Calculated elastic constant C12, elastic constant C11 and volume per atom of crystals of three elements

Consider the 8 crystals of three elements in the table below, whose elastic constant C12, elastic constant C11 and volume per atom have been obtained from SevenNet-l3i5 calculations run in SevenNet.

```
crystal	C12 (GPa)	C11 (GPa)	volume per atom (Å³)
SrCa3O4 (R-3m)	55.27	178.3	15.0
TaNb2W (F-43m)	182.10	268.9	17.7
InBN2 (P3m1)	326.11	87.5	10.8
TiMoN2 (P4/mmm)	290.82	290.0	9.9
Ni3Cu3Sn2 (R-3m)	148.59	213.2	13.7
In3As2P (I-4m2)	25.90	85.2	28.6
AlFe3C (Pm-3m)	109.02	381.9	10.6
CdHg4Te5 (I-4m2)	18.07	53.7	36.8
```

Of all the crystals in the table, CdHg4Te5 has the largest volume per atom, 36.8 Å³, and TiMoN2 the smallest, 9.9 Å³. As a rule, though not without exceptions, a larger volume per atom goes together with a lower elastic constant C11 in this table. TaNb2W and InBN2 go against this tendency. TaNb2W has the larger volume per atom (17.7 Å³ against 10.8 Å³), yet its elastic constant C11 is higher: 268.9 GPa against 87.5 GPa. A similar volume per atom does not guarantee a similar elastic constant C11. For InBN2 and AlFe3C the volume per atom is 10.8 Å³ and 10.6 Å³, but the elastic constant C11 is 87.5 GPa and 381.9 GPa.